Computed minimum direct gaps for crystals of space group R-3m

Here are the minimum direct gaps of 10 crystals of space group R-3m, as obtained from MS2 calculations with GPAW. These runs start from structures that had already been relaxed with PBEsol. The mean atomic mass column needs no calculation, since it is fixed by the formula.

```
crystal  mean atomic mass (u)  minimum direct gap (eV)
MgSnSe2                  75.2                      0.6
RbScO2                   40.6                      4.1
LiYS2                    40.0                      3.3
NaInSe2                  73.9                      1.7
SiGe                     50.4                      1.0
GaCuO2                   41.3                      2.1
NaBrF2                   35.2                      3.7
Sr2NCl                   56.2                      2.1
NaInH4                   23.6                      2.1
NaRhO2                   39.5                      2.2
```

There is a tendency for the minimum direct gap to be smaller where the mean atomic mass is higher. An exception to this is RbScO2 compared with NaInH4. Its mean atomic mass is higher (40.6 u against 23.6 u), and still its minimum direct gap (4.1 eV) is larger than that of NaInH4 (2.1 eV). RbScO2 has the largest minimum direct gap in the table at 4.1 eV, and MgSnSe2 the smallest minimum direct gap at 0.6 eV. Compare RbScO2 and GaCuO2: almost equal in mean atomic mass (40.6 u vs. 41.3 u), yet the minimum direct gap differs clearly (4.1 eV vs. 2.1 eV).